Calculations with r2SCAN+rVV10 in the unnamed code have given us the distance to the site's neighbours and change in volume per atom of 11 titanium-doped crystals, which are set out in the table below.

```json
[
  {"crystal": "SiN2", "crystal structure": "Pa-3", "defect": "Ti-doped, cell of 48 atoms", "mean distance to neighbours (Å)": 2.0063, "change in volume (%)": 1.9},
  {"crystal": "VO2", "crystal structure": "P4_2/mnm", "defect": "Ti-doped, cell of 24 atoms", "mean distance to neighbours (Å)": 1.9513, "change in volume (%)": 1.0},
  {"crystal": "GeSb4Te6S", "crystal structure": "P-3m1", "defect": "Ti-doped, cell of 48 atoms", "mean distance to neighbours (Å)": 2.8719, "change in volume (%)": -0.5},
  {"crystal": "La2O3", "crystal structure": "P-3m1", "defect": "Ti-doped, cell of 45 atoms", "mean distance to neighbours (Å)": 2.5451, "change in volume (%)": -0.5},
  {"crystal": "ScAlInN3", "crystal structure": "P-3m1", "defect": "Ti-doped, cell of 48 atoms", "mean distance to neighbours (Å)": 2.1701, "change in volume (%)": -0.6},
  {"crystal": "InP", "crystal structure": "zinc blende", "defect": "Ti-doped, cell of 32 atoms", "mean distance to neighbours (Å)": 2.4401, "change in volume (%)": -0.7},
  {"crystal": "PbTe", "crystal structure": "rock salt", "defect": "Ti-doped, cell of 32 atoms", "mean distance to neighbours (Å)": 3.0295, "change in volume (%)": -1.8},
  {"crystal": "PbSe", "crystal structure": "rock salt", "defect": "Ti-doped, cell of 32 atoms", "mean distance to neighbours (Å)": 2.7708, "change in volume (%)": -2.2},
  {"crystal": "ZrHfH4", "crystal structure": "Imma", "defect": "Ti-doped, cell of 24 atoms", "mean distance to neighbours (Å)": 1.9734, "change in volume (%)": -2.7},
  {"crystal": "AlBPN", "crystal structure": "P-6m2", "defect": "Ti-doped, cell of 36 atoms", "mean distance to neighbours (Å)": 1.8858, "change in volume (%)": -3.2},
  {"crystal": "InSe", "crystal structure": "P6_3/mmc", "defect": "Ti-doped, cell of 32 atoms", "mean distance to neighbours (Å)": 2.7470, "change in volume (%)": -3.9}
]
```

Knowing the distance to the site's neighbours of a crystal in this table tells us little about its change in volume per atom.